Calculations with LDA in VASP yielded the electron affinity, band gap and ionisation energy of 18 films that contain nitrogen, which are listed below. The crystal structures had previously been relaxed with PBE.

| crystal | crystal structure | film | electron affinity (eV) | band gap (eV) | ionisation energy (eV) |
|---|---|---|---|---|---|
| ScAlN2(11-20) | P3m1 | 10.0 Å | 2.40 | 2.2 | 4.59 |
| Ca3BN3(110) | P4/mmm | 12.6 Å | 2.42 | 0.7 | 3.08 |
| MgSiN2(010) | Pna2_1 | 16.2 Å | 2.80 | 3.0 | 5.77 |
| SrMg2N2(11-20) | P-3m1 | 3.6 Å | 2.91 | 0.5 | 3.41 |
| Y2Sc2InN5(110) | I4/mmm | 9.5 Å | 3.13 | 0.7 | 3.84 |
| YScInN3(010) | – | 7 Å, Y at the surface | 3.15 | 1.1 | 4.25 |
| Sc4InN5(001) | I4/m | 6.8 Å | 3.18 | 1.1 | 4.30 |
| YSc3In3Bi2N9(010) | – | 7 Å, Bi at the surface | 3.45 | 0.6 | 4.04 |
| GaAlN2(11-20) | P3m1 | 9.5 Å | 3.95 | 2.2 | 6.12 |
| Si3N4(0001) | P6_3/m | 7.3 Å | 4.23 | 1.8 | 6.05 |
| InAlN2(010) | Pmc2_1 | 5.8 Å | 4.39 | 1.1 | 5.48 |
| ZnSiN2(11-20) | P3m1 | 6.2 Å | 4.47 | 1.3 | 5.74 |
| B2PN(11-20) | R3m | 5.8 Å | 4.49 | 1.1 | 5.58 |
| ScAlInN3(11-20) | P3m1 | 9.4 Å | 4.50 | 0.4 | 4.86 |
| BN(110) | zinc blende | 10.3 Å | 4.60 | 2.4 | 6.95 |
| AlB2N3(100) | Imm2 | 4.1 Å | 4.67 | 1.1 | 5.79 |
| GaInN2(010) | Pmc2_1 | 5.9 Å | 4.67 | 0.8 | 5.51 |
| Ga2AsN(11-20) | R3m | 7.3 Å | 4.72 | 0.4 | 5.16 |

Crystals with a larger band gap tend to have a higher ionisation energy as well. One departure from the trend involves ScAlN2(11-20) and AlB2N3(100): ScAlN2(11-20) has the larger band gap of the two (2.2 eV versus 1.1 eV) but the lower ionisation energy (4.59 eV versus 5.79 eV). The trend is also broken by Ca3BN3(110) relative to ScAlInN3(11-20): despite a larger band gap (0.7 eV versus 0.4 eV), Ca3BN3(110) shows an ionisation energy of 3.08 eV, which is lower than the 4.86 eV of ScAlInN3(11-20).